Point defects in crystals that contain yttrium: outward shift of the neighbours, defect formation energy and maximum shift of a host atom

Calculated quantities: outward shift of the neighbours, defect formation energy and maximum shift of a host atom. Set: 13 point defects in crystals that contain yttrium. Method: SevenNet-l3i5. Program: SevenNet 0.13.0.

```
crystal   crystal structure                                              defect  mean outward shift of neighbours (Å)  defect formation energy (eV)  max. shift of a host atom (Å)
La3YO6                 P3m1          La vacancy (site 1 of 3), cell of 39 atoms                                   0.4                          11.6                          1.250
La5YO9                 P3m1          La vacancy (site 5 of 5), cell of 44 atoms                                   0.3                          11.4                          0.776
YSc4N5                 C2/m          Sc vacancy (site 1 of 2), cell of 29 atoms                                   0.2                           8.0                          0.260
Y2TaNbO8                 P2           O vacancy (site 3 of 4), cell of 23 atoms                                   0.2                           6.5                          0.163
NaLiY2O4               P2_1           O vacancy (site 1 of 4), cell of 31 atoms                                   0.1                           7.3                          0.518
YSc2N3                 P2/m           N vacancy (site 3 of 4), cell of 23 atoms                                   0.1                           3.3                          0.147
YCI                       –                  I vacancy, sheet, cell of 23 atoms                                   0.1                           2.0                          0.105
LaLuY2O6               P3m1    La-on-Y antisite (4-fold site), cell of 30 atoms                                   0.1                           0.3                          0.086
BaY2O4               spinel                         O vacancy, cell of 27 atoms                                   0.0                           6.7                          0.154
Y2InN3               I4/mmm  N vacancy (next to 4 In and 2 Y), cell of 29 atoms                                   0.0                           0.4                          0.164
YTaO4                  P2/c           O vacancy (4-fold site), cell of 23 atoms                                   0.0                           6.3                          0.195
Y2ScAlO6                 R3    Sc-on-Y antisite (site 2 of 2), cell of 40 atoms                                  -0.1                           0.4                          0.160
LaYAl2O6                R32                  Y-on-La antisite, cell of 40 atoms                                  -0.1                           0.1                          0.096
```

- The largest value of maximum shift of a host atom is found for the La vacancy in La3YO6, the smallest for the La-on-Y antisite in LaLuY2O6. The two values are 1.250 Å and 0.086 Å.
- Crystals with a higher defect formation energy mostly have a larger maximum shift of a host atom as well.
- Compare the O vacancy in BaY2O4 (defect formation energy 6.7 eV, maximum shift of a host atom 0.154 Å) with the N vacancy in Y2InN3 (defect formation energy 0.4 eV, maximum shift of a host atom 0.164 Å). Here the crystal with the higher defect formation energy has the smaller maximum shift of a host atom.
- The comparison of the N vacancy in YSc2N3 with the Sc-on-Y antisite in Y2ScAlO6 gives a further deviation. Although the defect formation energy of the N vacancy in YSc2N3 is higher (3.3 eV against 0.4 eV), the maximum shift of a host atom of the N vacancy in YSc2N3 is smaller (0.147 Å against 0.160 Å).
- Averaged over the 4 crystals that contain lanthanum, the maximum shift of a host atom is 0.552 Å. Averaged over the rest, it is 0.207 Å.

The defects are neutral. Their energies refer to atoms exchanged with the pure elements.